## Table of longitudinal speed of sound, mean nearest-neighbour distance and linear thermal expansion coefficient at 300 K for crystals that contain titanium

Below are the longitudinal speed of sound, mean nearest-neighbour distance and linear thermal expansion coefficient at 300 K for 13 crystals that contain titanium. All values were calculated with PBEsol using VASP.

| crystal | structure | longitudinal speed of sound (km/s) | mean nearest-neighbour distance (Å) | linear thermal expansion at 300 K (×10⁻⁶/K) |
|---|---|---|---|---|
| Ti2Cd | I4/mmm | 4.8 | 2.7989 | 10.0 |
| TiZn3 | Cu3Au type | 5.0 | 2.7269 | 14.0 |
| HfTiNi2Sn2 | P-4m2 | 5.2 | 2.5735 | 8.3 |
| TiNiSb | half-Heusler | 5.5 | 2.5429 | 9.7 |
| Ti2Sn | P6_3/mmc | 5.6 | 2.7332 | 10.7 |
| Zr3TiH8 | I4/mmm | 5.8 | 1.9738 | 5.6 |
| TiTaRh6 | Fm-3m | 6.3 | 2.7039 | 7.5 |
| TiAl3 | I4/mmm | 8.3 | 2.6980 | 10.5 |
| TiO2 | P2_1/c | 8.5 | 1.9136 | 7.3 |
| HfTi2B6 | R-3m | 9.3 | 1.9729 | 4.7 |
| LiTiO2 | I4_1/amd | 9.3 | 2.0148 | 11.4 |
| Ti2VC3 | I4/mmm | 10.2 | 2.0869 | 6.5 |
| Mg3TiB8 | P6/mmm | 11.0 | 1.9889 | 7.3 |

In most cases, a crystal with a larger mean nearest-neighbour distance also has a larger linear thermal expansion coefficient at 300 K. The tendency does not hold for TiTaRh6 and LiTiO2: TiTaRh6 has the larger mean nearest-neighbour distance, 2.7039 Å against 2.0148 Å, but a smaller linear thermal expansion coefficient at 300 K, 7.5 ×10⁻⁶/K against 11.4 ×10⁻⁶/K. For the linear thermal expansion coefficient at 300 K, the extremes are TiZn3 at 14.0 ×10⁻⁶/K and HfTi2B6 at 4.7 ×10⁻⁶/K.